Here we compare 12 crystals that contain indium by their band gap and effective hole mass. The values are not measured but calculated, with rev-vdW-DF2 in CP2K. The geometries were not relaxed with the method used here but beforehand with r2SCAN.

| crystal | band gap (eV) | hole mass (mₑ) |
|---|---|---|
| AlGaInP3 (Cm) | 1.56 | 0.248 |
| Sc5InN6 (Cm) | 1.12 | 0.428 |
| La2Sc8AlInN12 (C2/m) | 0.54 | 0.475 |
| Sc3Al2InN6 (C2) | 1.28 | 0.527 |
| Sc3InN4 (C2/c) | 1.05 | 0.570 |
| ScInN2 (Pmmn) | 1.72 | 0.577 |
| Sc2AlInN4 (Pmm2) | 1.20 | 0.577 |
| Sc3AlInN5 (R3m) | 0.88 | 0.601 |
| Cs3RbLi2In2I12 (R3m) | 1.02 | 0.939 |
| In2Sn2O7 (Fd-3m) | 0.57 | 1.016 |
| Cs3RbLi2In2Br12 (R3m) | 2.13 | 1.236 |
| In2Ge2O7 (Fd-3m) | 1.33 | 1.755 |

Ordering the crystals by effective hole mass does not bring any evident order to their band gap. Compare Sc3InN4 and ScInN2. Their effective hole mass is almost equal, at 0.570 mₑ and 0.577 mₑ, whereas the band gap is 1.05 eV for the one and 1.72 eV for the other.